The table lists the substitution energy, change in volume per atom and distance to the site's neighbours of 16 point defects in crystals that contain indium. All values were calculated with MACE-MPA-0+D3(BJ) in MACE 0.3.16.

| crystal | crystal structure | defect | substitution energy (eV) | change in volume (%) | mean distance to neighbours (Å) |
|---|---|---|---|---|---|
| GaInTeSe | P3m1 | I-doped, cell of 32 atoms | -0.5 | -0.088 | 2.788 |
| AlGa2In3P6 | P3m1 | Hg-doped, cell of 36 atoms | 1.1 | 1.135 | 2.572 |
| InAlSb2 | P-4m2 | Ni-doped, −2.25% biaxial strain in the (001) plane, cell of 32 atoms | 0.4 | -1.117 | 2.444 |
| GaIn2Se3 | P1 | Ge-doped, cell of 36 atoms | 0.9 | -0.271 | 2.524 |
| Ga2InAsP2 | I-4m2 | Te-doped, cell of 30 atoms | 0.1 | 1.614 | 2.679 |
| Ga3InSe2S2 | P3m1 | Ge-doped, cell of 32 atoms | 0.7 | -1.415 | 2.384 |
| GaIn3S4 | P3m1 | Sn-doped, cell of 32 atoms | 0.4 | -0.008 | 2.573 |
| GaIn2N3 | P6_3mc | S-doped, cell of 36 atoms | 0.5 | 2.728 | 2.438 |
| AlGaIn2O6 | P-6m2 | Ge-doped, cell of 40 atoms | 1.2 | 0.023 | 1.872 |
| AlGaInP3 | P3m1 | Zn-doped, cell of 36 atoms | 0.5 | 0.163 | 2.400 |
| Ga2InN3 | R3 | P-doped, cell of 24 atoms | 1.2 | 4.938 | 2.318 |
| InCuSe2 | I-42d | Ti-doped, cell of 32 atoms | -0.7 | -1.282 | 2.452 |
| Sc4InN5 | C2/m | C-doped, cell of 30 atoms | 3.4 | 1.014 | 2.271 |
| AlIn5P6 | Pm | Hg-doped, cell of 24 atoms | 0.8 | -0.628 | 2.537 |
| ScAl2InN4 | I-4 | Pb-doped, −1% biaxial strain in the (001) plane, cell of 32 atoms | 1.9 | 0.903 | 2.231 |
| InSb | zinc blende | Sn-doped, cell of 32 atoms | 0.5 | 0.364 | 2.844 |

Crystals with a higher substitution energy tend to have a smaller distance to the site's neighbours. The tendency does not hold for Sn-doped InSb and Ti-doped InCuSe2. With 0.5 eV, Sn-doped InSb has a higher substitution energy than Ti-doped InCuSe2 (-0.7 eV), while its distance to the site's neighbours, 2.844 Å, is larger than that of Ti-doped InCuSe2 (2.452 Å). The 4 crystals that contain nitrogen have a mean substitution energy of 1.8 eV, the rest one of 0.5 eV.

These energies are for neutral defects, taking the pure elements as the source and sink of atoms.